# Calculated density of states near the Fermi level and work function of sheets that contain tantalum

Using GPAW 26.7.0 with PBEsol, I calculated the density of states near the Fermi level and work function of 8 sheets that contain tantalum, and these are the values. All structures come from an earlier relaxation with PBE+D3(BJ).

\begin{tabular}{lrrr}
\hline
crystal & form & DOS within 0.2 eV of the Fermi level (states/eV per atom) & work function (eV) \\
\hline
TaSe2 & 2 layers & 0.79 & 5.479 \\
TaWSe4 & single layer & 0.54 & 5.314 \\
TaMoSe4 & single layer & 0.59 & 5.449 \\
Ta2PdS6 & single layer & 0.16 & 5.625 \\
TaS2 & single layer & 0.50 & 5.101 \\
TaSnS4 & single layer & 0.41 & 5.579 \\
ZrTaS4 & 4 layers & 0.36 & 5.365 \\
Ta2WS6 & single layer & 0.53 & 5.970 \\
\hline
\end{tabular}

The density of states near the Fermi level and the work function do not appear to be related in any clear way here. Split by whether they contain sulfur, the crystals give mean densities of states near the Fermi level of 0.39 states/eV per atom (the 5 that do) and 0.64 states/eV per atom (the rest).